**Calculated maximum shift of a host atom, maximum gap near the Fermi level and outward shift of the neighbours of point defects in crystals that contain indium**

We calculate the maximum shift of a host atom, maximum gap near the Fermi level and outward shift of the neighbours of 6 point defects in crystals that contain indium with PBEsol, using GPAW 26.7.0, and collect the values in the table below.

```json
[
  {"crystal": "Al3InN4", "crystal structure": "P-43m", "defect": "N vacancy, cell of 31 atoms", "max. shift of a host atom (Å)": 0.40, "max. gap near the Fermi level (eV)": 2.68, "mean outward shift of neighbours (Å)": 0.0},
  {"crystal": "Al2InSbAs2", "crystal structure": "Imm2", "defect": "Al-on-As antisite (next to 2 Al and 2 In), cell of 30 atoms", "max. shift of a host atom (Å)": 0.14, "max. gap near the Fermi level (eV)": 0.49, "mean outward shift of neighbours (Å)": 0.0},
  {"crystal": "Zn2InCuSe4", "crystal structure": "I-42m", "defect": "Zn vacancy, cell of 31 atoms", "max. shift of a host atom (Å)": 0.17, "max. gap near the Fermi level (eV)": 0.48, "mean outward shift of neighbours (Å)": -0.2},
  {"crystal": "GaInAs2", "crystal structure": "P-4m2", "defect": "As vacancy, cell of 31 atoms", "max. shift of a host atom (Å)": 0.57, "max. gap near the Fermi level (eV)": 0.48, "mean outward shift of neighbours (Å)": -0.2},
  {"crystal": "AlIn2As3", "crystal structure": "I-4m2", "defect": "As-on-Al antisite, cell of 30 atoms", "max. shift of a host atom (Å)": 0.11, "max. gap near the Fermi level (eV)": 0.46, "mean outward shift of neighbours (Å)": 0.1},
  {"crystal": "InSb3Te6", "crystal structure": "–", "defect": "Te-on-Sb antisite (site 1 of 3), sheet, cell of 20 atoms", "max. shift of a host atom (Å)": 0.09, "max. gap near the Fermi level (eV)": 0.25, "mean outward shift of neighbours (Å)": 0.0}
]
```

The Te-on-Sb antisite in InSb3Te6 marks the lower end of the maximum gap near the Fermi level values with 0.25 eV, and the N vacancy in Al3InN4 the upper end with 2.68 eV. A larger maximum gap near the Fermi level tends to go with a larger maximum shift of a host atom in this table.

Counter to this tendency, the maximum shift of a host atom of the Al-on-As antisite in Al2InSbAs2 (0.14 Å) is smaller than that of the As vacancy in GaInAs2 (0.57 Å), even though the maximum gap near the Fermi level of the Al-on-As antisite in Al2InSbAs2 is larger (0.49 eV vs 0.48 eV). For the 3 crystals that contain aluminium, the mean maximum gap near the Fermi level comes to 1.21 eV. The remaining crystals average 0.40 eV.